This table gives the effective hole mass, effective electron mass and band gap of 9 crystals that contain yttrium. All values were calculated with r2SCAN using VASP 6.6.1. Before these calculations, I relaxed all structures with PBE.

```
crystal,structure,hole mass (mₑ),electron mass (mₑ),band gap (eV)
Y2AlGaO6,R-3,1.10,0.583,5.5
LuYO3,R-3c,0.80,0.488,4.3
LuYAl2O6,P-3m1,1.21,0.397,4.3
YTaO4,I4_1md,2.14,1.067,3.8
LuYSc2O6,Pm,0.96,0.911,3.5
Y3Al3In2N8,Cm,1.64,0.270,1.8
Y2GaInN4,Cm,0.60,0.164,1.2
Y4MgZnSe8,F-43m,0.48,0.271,1.2
YGaIn2N4,Cm,1.15,0.122,0.7
```

The effective electron mass and the band gap mostly rise together in this table: a larger effective electron mass usually goes with a larger band gap. For LuYSc2O6 and LuYAl2O6, the trend is reversed: LuYSc2O6 has the larger effective electron mass of the two (0.911 mₑ and 0.397 mₑ), but the band gap of LuYSc2O6 (3.5 eV) is smaller than that of LuYAl2O6 (4.3 eV). The 5 crystals that contain oxygen have a mean band gap of 4.3 eV, compared with 1.2 eV for the others.